For 13 crystals of space group Pmm2, the density and volume per atom were calculated with CP2K 2026.2 at the PBE+D3 level. The results are given in the table. The column for the mean atomic mass is given by the formula and does not depend on the calculations.

```
crystal       density (g/cm³)  mean atomic mass (u)  volume per atom (Å³)
Al4Sb3P                   3.9                  63.0                27.155
AlInAsP                   4.2                  61.9                24.400
Al3InSb2As2               4.4                  73.6                27.786
SrPbAsI                   4.5                 124.2                46.312
K2InTlSe2O2               4.5                  73.4                27.103
Al2In4As3P3               4.5                  69.2                25.486
AlGaIn2As2P2              4.5                  67.3                24.591
AlInSbAs                  4.8                  84.6                29.220
AlGaSbN                   5.2                  58.1                18.653
GaIn3As3P                 5.2                  83.7                26.853
GaInSbAs                  5.4                  95.3                29.372
CuSn3O4                   5.7                  60.5                17.750
AlInBiAs                  5.8                 106.4                30.690
```

Where the mean atomic mass is higher, the volume per atom is mostly larger too. Al2In4As3P3 goes against this: its mean atomic mass is higher than that of Al4Sb3P (69.2 u against 63.0 u), yet its volume per atom is smaller (25.486 Å³ against 27.155 Å³). The extremes of the volume per atom are given by SrPbAsI with 46.312 Å³ at the upper end and by CuSn3O4 with 17.750 Å³ at the lower end.